# Crystals of space group P-4m2 that contain oxygen and their minimum direct gaps

For 6 crystals of space group P-4m2 that contain oxygen I have computed the minimum direct gaps with MS2, using VASP 6.6.1. The results are collected in the table below. Before these calculations, I relaxed the structures with a different method, LDA. The mean atomic mass in the table is not a result of the calculations. It follows directly from the chemical formula.

| crystal | minimum direct gap (eV) | mean atomic mass (u) |
|---|---|---|
| ZrHf3O8 | 4.733 | 62.9 |
| ZrHfO4 | 4.716 | 55.6 |
| Hf3SnO8 | 3.193 | 65.2 |
| Hf3TiO8 | 2.797 | 59.3 |
| ZrSiO4 | 2.739 | 30.6 |
| ZrGeO4 | 1.481 | 38.0 |

There is a tendency, though not a strict one, for the mean atomic mass to increase with the minimum direct gap. A counterexample: ZrHf3O8 (minimum direct gap 4.733 eV, mean atomic mass 62.9 u) and Hf3SnO8 (minimum direct gap 3.193 eV, mean atomic mass 65.2 u). The minimum direct gap of ZrHf3O8 is larger, yet its mean atomic mass is lower. No crystal in the table exceeds ZrHf3O8 in minimum direct gap (4.733 eV), and none falls below ZrGeO4 (1.481 eV).